## Crystals of three elements: calculated density of states near the Fermi level and maximum atomic spin moment

What follows is a table of 7 crystals of three elements with their density of states near the Fermi level and maximum atomic spin moment. None of the values is measured. All were calculated at the LDA level using ABINIT. Before these calculations, the structures had been relaxed with a different method, PBE.

```
crystal                DOS within 0.2 eV of the Fermi level (states/eV per atom)  max. spin moment of an atom (μB)
MnCuAs (P4/nmm)                                                              0.3                               3.1
VCrO4 (Cmmm)                                                                 0.4                               2.1
CoCu2Sn (P4/mmm)                                                             0.7                               0.0
Mn3ZnN (Pm-3m)                                                               0.9                               1.3
Ni2PBr (R3m)                                                                 1.1                               0.2
NiMoSi (half-Heusler)                                                        1.4                               0.6
CoMoSi (half-Heusler)                                                        1.6                               0.0
```

The density of states near the Fermi level and the maximum atomic spin moment tend to run against each other. Where the density of states near the Fermi level is higher, the maximum atomic spin moment is mostly smaller. The tendency does not always hold. For NiMoSi the density of states near the Fermi level is 1.4 states/eV per atom, for CoCu2Sn it is 0.7 states/eV per atom. The maximum atomic spin moment of NiMoSi is 0.6 μB, which is larger than the 0.0 μB of CoCu2Sn.